Debye temperature, elastic constant C11, longitudinal speed of sound and formation energy across a set of crystals of space group R-3m that contain cobalt

Using SevenNet-0 calculations run in SevenNet 0.13.0, the Debye temperature, elastic constant C11, longitudinal speed of sound and formation energy were determined for 18 crystals of space group R-3m that contain cobalt. The results are shown below.

| crystal | elastic Debye temperature (K) | C11 (GPa) | longitudinal speed of sound (km/s) | formation energy (eV/atom) |
|---|---|---|---|---|
| Al4CoNi2Ru | 387.38 | 251.17 | 6.034 | -0.6815 |
| Al4CoAgRu2 | 364.18 | 243.08 | 5.645 | -0.5132 |
| Co4NiSi10 | 248.13 | 181.34 | 5.929 | -0.4645 |
| Co3RuSi8 | 226.40 | 172.52 | 5.876 | -0.4496 |
| CoNi4Si10 | 293.75 | 183.67 | 6.076 | -0.4019 |
| TaCo2Ni | 304.75 | 325.29 | 5.097 | -0.3166 |
| Al2Co5 | 409.76 | 370.16 | 6.331 | -0.2684 |
| TaV2Co6Ni3 | 373.80 | 317.90 | 5.561 | -0.2104 |
| Al4Co | 334.35 | 172.99 | 5.911 | -0.1527 |
| Nb2Co3Mo | 355.67 | 317.92 | 5.706 | -0.1454 |
| Co3Sn2Te2 | 269.91 | 167.57 | 4.457 | -0.1159 |
| InFe2Co4Ge | 320.53 | 260.96 | 5.468 | -0.1068 |
| MnFeCo3Ni3 | 347.08 | 213.70 | 4.688 | -0.0235 |
| Co2RhIr | 313.86 | 384.72 | 4.957 | 0.0636 |
| CoNi3Pd4 | 316.57 | 240.23 | 4.731 | 0.0797 |
| Co3NiPd4 | 334.80 | 252.15 | 4.865 | 0.0896 |
| Co5Cu3 | 356.68 | 236.15 | 5.044 | 0.1338 |
| InFe2Co4Pb | 264.04 | 240.02 | 4.702 | 0.1797 |

- Sorting the crystals by longitudinal speed of sound reveals a general tendency for the formation energy to be lower where the longitudinal speed of sound is higher.
- Comparing Co5Cu3 with Co3Sn2Te2 shows a departure from the tendency: Co5Cu3 has the higher longitudinal speed of sound (5.044 km/s versus 4.457 km/s) but the higher formation energy (0.1338 eV/atom versus -0.1159 eV/atom).
- Likewise, Al2Co5 does not follow the tendency when set beside Al4CoAgRu2. Its longitudinal speed of sound of 6.331 km/s is higher than the 5.645 km/s of Al4CoAgRu2, while its formation energy, at -0.2684 eV/atom, is higher than the -0.5132 eV/atom of Al4CoAgRu2.
- The 3 crystals that contain ruthenium have a mean formation energy of -0.5481 eV/atom, while the mean for the remaining crystals is -0.1106 eV/atom.